## Computed refractive index, minimum optical phonon frequency and volume per atom for crystals that contain beryllium

For 16 crystals that contain beryllium, the refractive index, minimum optical phonon frequency and volume per atom were calculated with PBEsol using the unnamed code, and the results are collected in the table below. The mean atomic mass requires no calculation. It is obtained from the formula of each crystal.

```
crystal      structure  long-wavelength refractive index  mean atomic mass (u)  min. optical phonon at Γ (cm⁻¹)  volume per atom (Å³)
Be2Cd2Te3Se         C2                              2.85                    88                            49.10                 25.82
ZnBeTe2         Pmc2_1                              2.85                    82                            46.17                 24.82
Be5CdTe6          P31m                              2.79                    77                            53.52                 23.70
BeCd3S4          I-42m                              2.48                    59                            61.16                 21.48
MgBe2As2         P-3m1                              3.29                    38                            96.74                 15.68
Na2BeSnS4          I-4                              2.24                    38                            85.84                 22.08
ZnBe3SeS3          R3m                              2.42                    33                            67.11                 16.09
Be2AlCuS4        I-42m                              2.48                    30                           125.67                 16.06
BeGeN2           I-42d                              2.31                    27                           256.00                  9.19
RbBe2BO3F2         R32                              1.50                    22                            71.89                 12.58
MgBe2P2          P-3m1                              3.13                    21                           160.99                 14.07
Be4S3O           P-43m                              2.29                    19                           238.62                 12.05
MgBeC4            Cmmm                              2.30                    14                          -373.01                 11.02
BeO           wurtzite                              1.77                    13                           324.03                  6.87
BeO           P4_2/mnm                              1.75                    13                           180.10                  7.13
BeCN2            I-42d                              2.20                    12                           605.09                  6.07
```

Of the crystals in the table, MgBe2As2 has the highest refractive index (3.29) and RbBe2BO3F2 the lowest (1.50). Crystals with a higher refractive index tend to have a higher mean atomic mass as well, although the relation is not strict. Compared with Na2BeSnS4, MgBe2P2 has the higher refractive index (3.13 against 2.24) and nevertheless the lower mean atomic mass (21 u against 38 u), contrary to the tendency. The 4 crystals that contain oxygen have a mean refractive index of 1.83, against 2.61 for the remaining crystals. In the table of phonon frequencies, negative values denote imaginary frequencies. Their presence indicates that the structure is not stable in this form.